For 14 sheets that contain sulfur, I give the layer spacing, maximum atomic spin moment and mean nearest-neighbour distance below. These are calculated values, obtained with PBE+D3(BJ) as implemented in VASP.

| crystal | form | layer spacing (Å) | max. spin moment of an atom (μB) | mean nearest-neighbour distance (Å) |
|---|---|---|---|---|
| TiVS4 | 2 layers | 5.5937 | 0.450 | 2.3597 |
| VSn2S6 | 2 layers | 5.6541 | 1.038 | 2.4506 |
| VS2 | parallel, S over S | 6.2218 | 0.801 | 2.3330 |
| VPtSe3S | 2 layers | 5.6207 | 1.068 | 2.4197 |
| NiPS3 | 2 layers | 6.1970 | 1.202 | 2.1215 |
| NbVS4 | 2 layers | 5.8725 | 0.962 | 2.3881 |
| VMoTeS3 | 2 layers | 6.2611 | 0.412 | 2.4095 |
| Cr2SeS2 | parallel, S over a deeper S | 9.4573 | 2.260 | 2.2469 |
| TiPS3 | 2 layers | 6.1263 | 0.533 | 2.1432 |
| CoSO | 3 layers | 4.5474 | 0.682 | 2.0264 |
| VSnSe3S | 2 layers | 5.7466 | 0.937 | 2.4705 |
| NbCrS4 | 2 layers | 5.8424 | 0.663 | 2.3378 |
| V2AsPS6 | 2 layers | 6.0958 | 1.803 | 2.2278 |
| VSnSeS3 | 2 layers | 5.6506 | 0.919 | 2.4244 |

The maximum atomic spin moment is largest for Cr2SeS2 and smallest for VMoTeS3, at 2.260 μB and 0.412 μB respectively. In this table, the maximum atomic spin moment and the layer spacing show no clear relation.